Below are calculated densities of states near the Fermi level for 15 crystals of space group I-4m2. The values come from SCAN calculations run in VASP 6.6.1. Structure relaxation was done separately, with r2SCAN, before these calculations. Unlike the other columns, the mean atomic mass does not come from the calculations but from the formula.

| crystal | mean atomic mass (u) | DOS within 0.2 eV of the Fermi level (states/eV per atom) |
|---|---|---|
| Zr2TiMoN4 | 48 | 0.55 |
| MgGaIn2 | 81 | 0.35 |
| ZrTiW2N4 | 70 | 0.53 |
| ZrTiNb2N4 | 48 | 0.45 |
| Si7Sn3 | 55 | 0.12 |
| TaSi2C3 | 46 | 0.36 |
| MgGaCu2 | 55 | 0.29 |
| GaSi | 49 | 0.41 |
| Si4C | 25 | 0.06 |
| TiTaO4 | 49 | 0.34 |
| Ga2GeTe2Se2 | 89 | 0.37 |
| MgTi2Ga | 47 | 1.21 |
| Si5GeC4 | 26 | 0.14 |
| AlSb2As2N | 72 | 0.36 |
| MgAl2Ga | 37 | 0.35 |

Of all entries, the density of states near the Fermi level is highest for MgTi2Ga, at 1.21 states/eV per atom, and lowest for Si4C, at 0.06 states/eV per atom. No systematic dependence of the density of states near the Fermi level on the mean atomic mass is apparent. Averaged over the 5 crystals that contain titanium, the density of states near the Fermi level is 0.62 states/eV per atom, against 0.28 states/eV per atom for the rest.